### Crystals of space group Pm-3m that contain nitrogen and their density of states near the Fermi level, density, lattice parameter a and formation energy

Below you'll find 10 crystals of space group Pm-3m that contain nitrogen with their density of states near the Fermi level, density, lattice parameter a and formation energy. These are calculated values. The method was PBE, run in SIESTA.

| crystal | DOS within 0.2 eV of the Fermi level (states/eV per atom) | density (g/cm³) | a (Å) | formation energy (eV/atom) |
|---|---|---|---|---|
| ZnRu3N | 0.97 | 9.9 | 4.0103 | 0.052 |
| ZnCo3N | 0.92 | 8.1 | 3.7498 | −0.172 |
| Li3IrN | 0.84 | 6.6 | 3.8455 | 0.360 |
| Sc3SnN | 0.61 | 5.0 | 4.4688 | −1.280 |
| ZnBi3N | 0.54 | 9.4 | 5.0025 | 0.584 |
| Sc3AlN | 0.48 | 3.4 | 4.4250 | −1.207 |
| ZrTi3N4 | 0.44 | 5.8 | 4.3682 | −1.898 |
| Mg3GaN | 0.31 | 3.2 | 4.3301 | −0.450 |
| Hf4CN3 | 0.27 | 13.3 | 4.5779 | −1.743 |
| Sc3TiN4 | 0.17 | 4.5 | 4.4425 | −2.136 |

ZnBi3N comes out with the highest formation energy, 0.584 eV/atom. At the other end is Sc3TiN4, with −2.136 eV/atom. Crystals with a higher density of states near the Fermi level mostly have a higher formation energy as well. It is a tendency, not a strict rule. ZnCo3N is one case that doesn't fit. Its density of states near the Fermi level of 0.92 states/eV per atom is higher than the 0.54 states/eV per atom of ZnBi3N. Its formation energy of −0.172 eV/atom is lower than the 0.584 eV/atom of ZnBi3N. PBE usually gives volumes slightly larger than measured. So its densities are slightly too low.